A table of films that contain carbon and their mean nearest-neighbour distance and band gap

Here are 6 films that contain carbon with their mean nearest-neighbour distance and band gap. None of these numbers were measured. They come from HSE06 calculations run in the unnamed plane-wave code.

| crystal | crystal structure | film | mean nearest-neighbour distance (Å) | band gap (eV) |
|---|---|---|---|---|
| ZnCN2(110) | I-42d | 15.5 Å | 1.402 | 4.440 |
| MgCN2(11-20) | P6_3/mmc | 8.1 Å | 1.442 | 4.283 |
| Hf2CN4(10-11) | P-3m1 | 14.2 Å | 1.709 | 3.717 |
| CdCN2(11-20) | R-3m | 8.8 Å | 1.485 | 3.341 |
| Mg2C(111) | antifluorite | 12.5 Å | 2.343 | 1.373 |
| SrB2C2(101) | I4/mcm | 8.9 Å | 1.732 | 1.091 |

Sort the crystals by mean nearest-neighbour distance, and the band gap mostly falls as you go. The tendency does not hold for Hf2CN4(10-11) and CdCN2(11-20). With 1.709 Å against 1.485 Å, Hf2CN4(10-11) has the larger mean nearest-neighbour distance, but with 3.717 eV against 3.341 eV, its band gap is larger. ZnCN2(110) has the largest band gap in the table, at 4.440 eV. SrB2C2(101) has the smallest, at 1.091 eV.